Calculated change in volume per atom, density of states near the Fermi level and substitution energy for lead-doped crystals that contain aluminium

We calculate the change in volume per atom, density of states near the Fermi level and substitution energy of 9 lead-doped crystals that contain aluminium with HSE06, using the unnamed code, and collect the results below.

```
crystal        crystal structure                      defect  change in volume (%)  DOS within 0.4 eV of the Fermi level (states/eV per atom)  substitution energy (eV)
Ti2AlN                  P6_3/mmc  Pb-doped, cell of 32 atoms                   3.6                                                        0.3                     5.348
Al3Rh2Ru                  P4/mmm  Pb-doped, cell of 24 atoms                   3.3                                                        0.2                     3.525
AlCo                   CsCl type  Pb-doped, cell of 32 atoms                   3.0                                                        0.4                     4.469
AlRu                   CsCl type  Pb-doped, cell of 32 atoms                   2.6                                                        0.4                     1.296
Ti2Al2Cu2PtIr              P-4m2  Pb-doped, cell of 32 atoms                   2.1                                                        0.4                     2.000
AlPt3                     I4/mcm  Pb-doped, cell of 32 atoms                   2.0                                                        0.4                     2.728
TaAl3                     I4/mmm  Pb-doped, cell of 36 atoms                   1.9                                                        0.1                     2.759
TiAl                      P4/mmm  Pb-doped, cell of 32 atoms                   1.4                                                        0.6                     0.921
Ti3AlC                     Pm-3m  Pb-doped, cell of 40 atoms                   0.8                                                        0.5                     0.878
```

At 5.348 eV, the substitution energy of Pb-doped Ti2AlN is the highest in the set. Pb-doped Ti3AlC has the lowest, 0.878 eV. The substitution energy and the change in volume per atom mostly increase together across the table. The trend fails for Pb-doped TaAl3 against Pb-doped AlRu: Pb-doped TaAl3 leads in substitution energy (2.759 eV against 1.296 eV), but its change in volume per atom is smaller (1.9 % against 2.6 %).